**Net spin moment per atom and density of states near the Fermi level of crystals of space group Cmmm that contain oxygen**

Take 10 crystals of space group Cmmm that contain oxygen. Their net spin moment per atom and density of states near the Fermi level were worked out with PBEsol in SIESTA 5.4.2, and that is what the table shows. We didn't calculate the mean atomic mass. You can read it off the chemical formula.

```json
[
  {"crystal": "TaRuO4", "net moment per atom (μB)": 0.02, "mean atomic mass (u)": 57.7, "DOS within 0.2 eV of the Fermi level (states/eV per atom)": 0.639},
  {"crystal": "NbRuO4", "net moment per atom (μB)": 0.03, "mean atomic mass (u)": 43.0, "DOS within 0.2 eV of the Fermi level (states/eV per atom)": 0.673},
  {"crystal": "TiRuO4", "net moment per atom (μB)": 0.16, "mean atomic mass (u)": 35.5, "DOS within 0.2 eV of the Fermi level (states/eV per atom)": 0.584},
  {"crystal": "HfVO4", "net moment per atom (μB)": 0.17, "mean atomic mass (u)": 48.9, "DOS within 0.2 eV of the Fermi level (states/eV per atom)": 0.577},
  {"crystal": "TiVO4", "net moment per atom (μB)": 0.17, "mean atomic mass (u)": 27.1, "DOS within 0.2 eV of the Fermi level (states/eV per atom)": 0.463},
  {"crystal": "VAlSe2O2", "net moment per atom (μB)": 0.23, "mean atomic mass (u)": 44.6, "DOS within 0.2 eV of the Fermi level (states/eV per atom)": 0.599},
  {"crystal": "NbVO4", "net moment per atom (μB)": 0.30, "mean atomic mass (u)": 34.6, "DOS within 0.2 eV of the Fermi level (states/eV per atom)": 0.577},
  {"crystal": "TaVO4", "net moment per atom (μB)": 0.32, "mean atomic mass (u)": 49.3, "DOS within 0.2 eV of the Fermi level (states/eV per atom)": 0.556},
  {"crystal": "CrPbO4", "net moment per atom (μB)": 0.33, "mean atomic mass (u)": 53.9, "DOS within 0.2 eV of the Fermi level (states/eV per atom)": 0.383},
  {"crystal": "VMnO4", "net moment per atom (μB)": 0.57, "mean atomic mass (u)": 28.3, "DOS within 0.2 eV of the Fermi level (states/eV per atom)": 0.461}
]
```

On the whole, the higher the density of states near the Fermi level, the smaller the net spin moment per atom, as a rule rather than without fail. An exception is NbVO4: its density of states near the Fermi level is higher than that of TiVO4 (0.577 states/eV per atom against 0.463 states/eV per atom), yet its net spin moment per atom is larger (0.30 μB against 0.17 μB). Of all the crystals here, the net spin moment per atom is largest for VMnO4 (0.57 μB) and smallest for TaRuO4 (0.02 μB).